A table of substitution energy and density of states near the Fermi level for point defects in crystals that contain molybdenum

We report the substitution energy and density of states near the Fermi level of 13 point defects in crystals that contain molybdenum, calculated at the PBEsol level with GPAW 26.7.0.

| crystal | crystal structure | defect | substitution energy (eV) | DOS within 0.4 eV of the Fermi level (states/eV per atom) |
|---|---|---|---|---|
| NbMo3N4 | P-6m2 | W-doped, cell of 32 atoms | 1.4 | 0.36 |
| WMoN2 | P6_3/mmc | S-doped, cell of 32 atoms | 2.3 | 0.41 |
| Pt2MoSi3 | Pmc2_1 | Ge-doped, cell of 24 atoms | 0.5 | 0.22 |
| WMo2 | I4/mmm | Ta-doped, cell of 27 atoms | -0.4 | 0.57 |
| ZrMoN2 | P-6m2 | Pb-doped, cell of 36 atoms | 4.6 | 0.39 |
| TaCo4Mo | F-43m | Ru-doped, cell of 24 atoms | 0.4 | 1.59 |
| Co2Mo | I4_1/amd | W-doped, −1.2% biaxial strain in the (001) plane, cell of 24 atoms | -0.1 | 1.56 |
| Ti2NbMoSi4 | Pmm2 | Hf-doped, cell of 32 atoms | 0.4 | 0.53 |
| Ta3WMo3 | R3m | Sc-doped, −2.25% biaxial strain in the (0001) plane, cell of 28 atoms | 0.9 | 0.56 |
| HfMo2 | cubic Laves | Re-doped, cell of 24 atoms | -0.4 | 0.57 |
| AlMoSi | P3_212 | Zn-doped, cell of 27 atoms | 1.0 | 0.43 |
| AlMoGe | P3_212 | Sb-doped, cell of 27 atoms | 0.6 | 0.49 |
| W4Mo | R-3m | Nb-doped, cell of 35 atoms | -0.3 | 0.50 |

On average, the substitution energy is 2.8 eV for the 3 crystals that contain nitrogen and 0.3 eV for the others. The substitution energy and the density of states near the Fermi level broadly move in opposite directions: where the substitution energy is higher, the density of states near the Fermi level is mostly lower. The trend does not hold for S-doped WMoN2 and Ge-doped Pt2MoSi3. Although S-doped WMoN2 has the higher substitution energy (2.3 eV versus 0.5 eV), its density of states near the Fermi level of 0.41 states/eV per atom is higher than the 0.22 states/eV per atom of Ge-doped Pt2MoSi3.